For 7 crystals of space group Pmm2, the density and mean nearest-neighbour distance were computed at the r2SCAN+D3(BJ)-ATM level with the unnamed code. The table gives the results. The mean atomic mass column is computed from the chemical formula alone.

| crystal | density (g/cm³) | mean nearest-neighbour distance (Å) | mean atomic mass (u) |
|---|---|---|---|
| TaWMo2P4 | 9.65 | 2.46 | 85.07 |
| SiSn | 4.56 | 2.55 | 73.40 |
| GaIn3Sb3P | 5.48 | 2.67 | 101.30 |
| CuIrMo2 | 13.15 | 2.68 | 111.92 |
| CuIrW2 | 18.12 | 2.69 | 155.86 |
| CdHgTeSe | 6.79 | 2.71 | 129.89 |
| SrHgPI | 5.47 | 2.82 | 111.52 |

As the mean nearest-neighbour distance grows, the mean atomic mass tends to grow with it, though not in every case. SrHgPI and CuIrW2 go against this tendency. SrHgPI has the larger mean nearest-neighbour distance (2.82 Å against 2.69 Å), yet its mean atomic mass, 111.52 u, is lower than that of CuIrW2, 155.86 u. Of all entries, SrHgPI has the largest mean nearest-neighbour distance, 2.82 Å, and TaWMo2P4 the smallest, 2.46 Å. CuIrMo2 and CuIrW2 have nearly the same mean nearest-neighbour distance, 2.68 Å and 2.69 Å, but clearly different mean atomic masses, 111.92 u and 155.86 u.